Calculations with PET-OMat-S+D3(BJ) in UPET 0.3.1 gave the lattice parameter b and minimum optical phonon frequency of 7 crystals of space group P2/m that contain chlorine, which are collected in the table below.

| crystal | b (Å) | min. optical phonon at Γ (cm⁻¹) |
|---|---|---|
| Sc2PBrCl2 | 4.12 | −62.90 |
| Lu2PBrCl2 | 4.37 | −55.97 |
| Al2PBrCl2 | 3.75 | 26.16 |
| ScAgCl4 | 3.73 | 36.04 |
| ZnCdCl4 | 3.70 | 53.58 |
| MgCdCl4 | 3.73 | 66.03 |
| MgZnCl4 | 3.59 | 86.25 |

No crystal in the table exceeded MgZnCl4 in minimum optical phonon frequency (86.25 cm⁻¹), and none fell below Sc2PBrCl2 (−62.90 cm⁻¹). A smaller lattice parameter b was usually found in the crystals whose minimum optical phonon frequency was higher. One exception was Lu2PBrCl2, whose minimum optical phonon frequency of −55.97 cm⁻¹ was higher than the −62.90 cm⁻¹ of Sc2PBrCl2, while its lattice parameter b, 4.37 Å, was larger than that of Sc2PBrCl2, 4.12 Å. The 3 crystals that contain bromine had a mean minimum optical phonon frequency of −30.90 cm⁻¹, compared with 60.48 cm⁻¹ for the others. Where the table gave a phonon frequency below zero, this was to be read as an imaginary frequency, and it showed that the structure was unstable in this form.